### Table of band gaps for crystals that contain zirconium

For 14 crystals that contain zirconium, we calculated the band gaps with PBEsol0, using VASP 6.6.1. The results are collected in the table below. Structural relaxation was carried out separately, with PBE, ahead of these calculations. The mean atomic mass in the table is not a calculated quantity. It follows directly from the chemical formula.

\begin{tabular}{lrrr}
\hline
crystal & structure & band gap (eV) & mean atomic mass (u) \\
\hline
Zr2TiSi3O12 & P2 & 6.61 & 28 \\
ZrTi3O8 & Cmmm & 4.08 & 30 \\
ZrSiO4 & C2 & 7.17 & 31 \\
ZrSiO4 & P2 & 7.21 & 31 \\
Li2ZrWO6 & R3 & 5.13 & 38 \\
Zr3GeO8 & I-42m & 6.42 & 40 \\
ZrO2 & Pbcn & 6.59 & 41 \\
Zr2GeSnO8 & I-42m & 4.44 & 42 \\
SrZrO3 & Pnma & 5.95 & 45 \\
SrZrO3 & Imma & 5.78 & 45 \\
Zr3HfO8 & P-4m2 & 6.48 & 48 \\
BaSrZr2O6 & P4/mmm & 5.42 & 50 \\
ZrHfO4 & Pban & 6.64 & 56 \\
ZrHfO4 & P2\_1/m & 6.61 & 56 \\
\hline
\end{tabular}

Looking at the band gap, the largest value belongs to ZrSiO4 (P2) (7.21 eV) and the smallest to ZrTi3O8 (4.08 eV). The mean atomic mass and the band gap do not appear to be related in any systematic way here. Averaged over the 3 crystals that contain silicon, the band gap is 7.00 eV. For the remaining crystals it is 5.78 eV.